The table below holds 10 crystals of two elements. Its columns give the maximum zone-centre phonon frequency without LO shift and mean nearest-neighbour distance. The values come from calculations with SevenNet-l3i5 in SevenNet 0.13.0. Mean atomic mass needs no calculation of the crystal. The formula fixes it.

```
crystal  structure  max. phonon at Γ, no LO shift (cm⁻¹)  mean nearest-neighbour distance (Å)  mean atomic mass (u)
LuY      CsCl type                                 103.0                                3.433                 131.9
AuPt2    CdI2 type                                 124.3                                2.805                 195.7
WMo2          Fmmm                                 218.9                                2.740                 125.2
MnNi        P4/mmm                                 222.7                                2.527                  56.8
Fe2Pd     P6_3/mmc                                 260.6                                2.506                  72.7
AlAg         P-3m1                                 283.9                                2.748                  67.4
Mn3Si        Fm-3m                                 337.8                                2.440                  48.2
RuS2          Pa-3                                 380.9                                2.261                  55.1
Si3Ge           Pm                                 444.3                                2.379                  39.2
BeH2        P3_121                                1950.2                                1.433                   3.7
```

BeH2 has the highest maximum zone-centre phonon frequency without LO shift here, 1950.2 cm⁻¹. LuY has the lowest, 103.0 cm⁻¹. The maximum zone-centre phonon frequency without LO shift and the mean atomic mass tend to move in opposite directions. A higher maximum zone-centre phonon frequency without LO shift mostly comes with a lower mean atomic mass. AuPt2 and LuY do not fit the tendency. AuPt2 has a higher maximum zone-centre phonon frequency without LO shift (124.3 cm⁻¹, against 103.0 cm⁻¹ for LuY). Its mean atomic mass is higher all the same (195.7 u, against 131.9 u).